We calculated the volume per atom and density of 17 crystals of space group Pm-3m. The calculations used revPBE and were run in VASP 6.6.1. The mean atomic mass is not a result of the calculations. It follows from the formula.

```
crystal,mean atomic mass (u),volume per atom (Å³),density (g/cm³)
Re,186,17.17,18.01
Nb,93,20.39,7.57
Te,128,33.40,6.34
C,12,5.59,3.57
Mg,24,28.21,1.43
Mo,96,17.89,8.91
Ag,108,21.64,8.28
K,39,85.67,0.76
W,184,18.58,16.43
Se,79,23.25,5.64
Si,28,16.36,2.85
Cd,112,28.42,6.57
Pd,106,18.24,9.69
Hf,178,25.32,11.71
Sc,45,27.22,2.74
Os,190,16.85,18.75
Ta,181,20.93,14.36
```

Crystals with a higher density mostly have a higher mean atomic mass as well. Mo and Te go against this. Mo has a higher density (8.91 g/cm³ against 6.34 g/cm³), yet its mean atomic mass is lower (96 u against 128 u). Why is Te less dense than Mo? Its atoms are heavier, but they need more space. The volume per atom is 33.40 Å³ for Te and 17.89 Å³ for Mo. This explains the result. Likewise, C and K run against the tendency. For C, the density is 3.57 g/cm³ and the mean atomic mass is 12 u. For K, the values are 0.76 g/cm³ and 39 u. So C has the higher density but the lower mean atomic mass. The lower density of K comes from the room its atoms take up. Its volume per atom is 85.67 Å³, against 5.59 Å³ for C. This outweighs the higher atomic mass of K. Os has the highest density in the table, 18.75 g/cm³. K has the lowest, 0.76 g/cm³.